Computed shear modulus, lattice parameter a and density across crystals of space group Pm-3m

Below are 10 crystals of space group Pm-3m with their shear modulus, lattice parameter a and density, as calculated using VASP 6.6.1 with BEEF-vdW.

```json
[
  {"crystal": "TaV3C4", "shear modulus (GPa)": 214, "a (Å)": 4.264, "density (g/cm³)": 8.18},
  {"crystal": "Y3ScO", "shear modulus (GPa)": 24, "a (Å)": 4.880, "density (g/cm³)": 4.68},
  {"crystal": "Y3AlO", "shear modulus (GPa)": 51, "a (Å)": 4.736, "density (g/cm³)": 4.84},
  {"crystal": "Hf3CuN4", "shear modulus (GPa)": 139, "a (Å)": 4.496, "density (g/cm³)": 11.97},
  {"crystal": "Pt4SeS3", "shear modulus (GPa)": 32, "a (Å)": 5.154, "density (g/cm³)": 11.59},
  {"crystal": "MgHf3N4", "shear modulus (GPa)": 179, "a (Å)": 4.503, "density (g/cm³)": 11.20},
  {"crystal": "Hf3CdN4", "shear modulus (GPa)": 139, "a (Å)": 4.597, "density (g/cm³)": 12.03},
  {"crystal": "Y3InO", "shear modulus (GPa)": 46, "a (Å)": 4.799, "density (g/cm³)": 5.97},
  {"crystal": "TiCr3N4", "shear modulus (GPa)": 163, "a (Å)": 4.193, "density (g/cm³)": 5.85},
  {"crystal": "Ti4C3N", "shear modulus (GPa)": 195, "a (Å)": 4.313, "density (g/cm³)": 5.00}
]
```

As a general tendency, a higher shear modulus goes with a smaller lattice parameter a in this table. Compare Ti4C3N with TiCr3N4. The shear modulus of Ti4C3N is higher (195 GPa against 163 GPa), yet its lattice parameter a (4.313 Å) is larger than that of TiCr3N4 (4.193 Å).